Maximum shift of a host atom and defect formation energy of point defects in crystals that contain molybdenum

The maximum shift of a host atom and defect formation energy given here for 14 point defects in crystals that contain molybdenum are results of rVV10 calculations carried out with the unnamed plane-wave code.

| crystal | crystal structure | defect | max. shift of a host atom (Å) | defect formation energy (eV) |
|---|---|---|---|---|
| TiMoSe2S2 | P3m1 | Se-on-S antisite (next to 3 Mo), cell of 24 atoms | 0.04 | 0.46 |
| MoTe2 | P6_3/mmc | H interstitial, cell of 25 atoms | 0.10 | 0.64 |
| Mo4Se7S | P3m1 | H interstitial, cell of 37 atoms | 0.05 | 1.11 |
| Mo4Te3Se3S2 | P3m1 | Te vacancy (site 1 of 3), cell of 35 atoms | 0.09 | 1.73 |
| NbMoTe4 | P-6m2 | Mo interstitial, cell of 25 atoms | 0.42 | 1.82 |
| MoTeS | Cm | S vacancy (site 2 of 3), cell of 26 atoms | 0.07 | 2.99 |
| WMoSe2S2 | Pm | S vacancy (site 2 of 4), cell of 23 atoms | 0.08 | 3.30 |
| Mo2Te3S | P3m1 | S vacancy, cell of 23 atoms | 0.14 | 3.48 |
| WMoTe2Se2 | P3m1 | Se-on-W antisite (next to 6 Se), cell of 48 atoms | 0.18 | 3.56 |
| WMoTeSe3 | Cm | Mo vacancy (next to 4 Se and 2 Te), cell of 23 atoms | 0.18 | 3.67 |
| Mo2TeSeS2 | P3m1 | Se-on-Mo antisite (next to 3 S and 3 Te), cell of 24 atoms | 0.23 | 4.13 |
| WMoS4 | P-3m1 | W interstitial, cell of 37 atoms | 0.32 | 5.38 |
| TaWMoS6 | P3m1 | S-on-W antisite, cell of 36 atoms | 0.16 | 5.66 |
| MoCl3 | C2/m | Mo interstitial, cell of 33 atoms | 0.76 | 7.63 |

Among the crystals listed, the defect formation energy is highest for the Mo interstitial in MoCl3 at 7.63 eV and lowest for the Se-on-S antisite in TiMoSe2S2 at 0.46 eV. Crystals with a higher defect formation energy tend to have a larger maximum shift of a host atom as well. An exception is the S-on-W antisite in TaWMoS6: its defect formation energy is higher than that of the Mo interstitial in NbMoTe4 (5.66 eV against 1.82 eV), yet its maximum shift of a host atom is smaller (0.16 Å against 0.42 Å). In addition, the S vacancy in MoTeS deviates from the tendency when compared with the H interstitial in MoTe2. Its defect formation energy is higher (2.99 eV compared with 0.64 eV), whereas its maximum shift of a host atom is smaller than that of the H interstitial in MoTe2 (0.07 Å compared with 0.10 Å). The energies listed are for neutral defects. Atoms are taken as exchanged with the pure elements.